The table lists maximum atomic spin moment and formation energy for 7 crystals that contain molybdenum, calculated with PBE+D3(BJ) in VASP. Unlike the other values, the mean atomic mass is not computed. It is derived from the formula.

| crystal | structure | max. spin moment of an atom (μB) | mean atomic mass (u) | formation energy (eV/atom) |
|---|---|---|---|---|
| ReW2MoSe8 | P3m1 | 0.2 | 107 | -0.47 |
| Hf2MoS6 | C2/m | 0.6 | 72 | -1.29 |
| VMo3S8 | P-6m2 | 0.7 | 50 | -1.00 |
| VW2MoSe8 | P3m1 | 0.8 | 96 | -0.62 |
| TaVMo2Se8 | P-6m2 | 0.8 | 88 | -0.70 |
| V2WMoO10 | P-4 | 0.9 | 39 | -2.16 |
| Cr2MoS6 | C2/m | 1.5 | 44 | -0.72 |

The table shows a tendency toward a higher mean atomic mass in crystals with a higher formation energy. The tendency does not hold for Cr2MoS6 and Hf2MoS6. Although the formation energy of Cr2MoS6 (-0.72 eV/atom) is higher than that of Hf2MoS6 (-1.29 eV/atom), its mean atomic mass (44 u) is lower than that of Hf2MoS6 (72 u). The 3 crystals that contain selenium have a mean formation energy of -0.60 eV/atom, the others one of -1.29 eV/atom.

Synthesizability is not addressed here. Some of the crystals are known only on paper.